Computed formation energy and mean nearest-neighbour distance for crystals that contain hafnium

Using SevenNet at the SevenNet-0 level, I obtained the formation energy and mean nearest-neighbour distance for 9 crystals that contain hafnium, as tabulated below. Note on the mass column: these values follow from the formulas and were not computed.

| crystal | structure | formation energy (eV/atom) | mean nearest-neighbour distance (Å) | mean atomic mass (u) |
|---|---|---|---|---|
| Hf3TiO8 | Amm2 | -3.37 | 2.004 | 59 |
| Ba2HfTiO6 | P4mm | -3.28 | 2.161 | 60 |
| HfTi3O8 | P2 | -3.19 | 1.905 | 38 |
| ZrHfSO3 | Amm2 | -2.86 | 2.157 | 58 |
| HfTa3O8 | Pmmm | -2.83 | 2.038 | 71 |
| HfGe3O8 | Pmmm | -2.08 | 1.927 | 44 |
| HfCu2P2 | P-3m1 | -0.63 | 2.388 | 74 |
| Hf3VSi4Ge4 | C222 | -0.43 | 2.654 | 82 |
| HfV3Si4Ge4 | C222 | -0.33 | 2.570 | 61 |

A higher mean atomic mass mostly goes along with a larger mean nearest-neighbour distance in this set. An exception is found for HfTa3O8 and Ba2HfTiO6: the mean atomic mass of HfTa3O8 is higher (71 u against 60 u), yet its mean nearest-neighbour distance is smaller (2.038 Å against 2.161 Å). The mean nearest-neighbour distance ranges from 1.905 Å for HfTi3O8 to 2.654 Å for Hf3VSi4Ge4.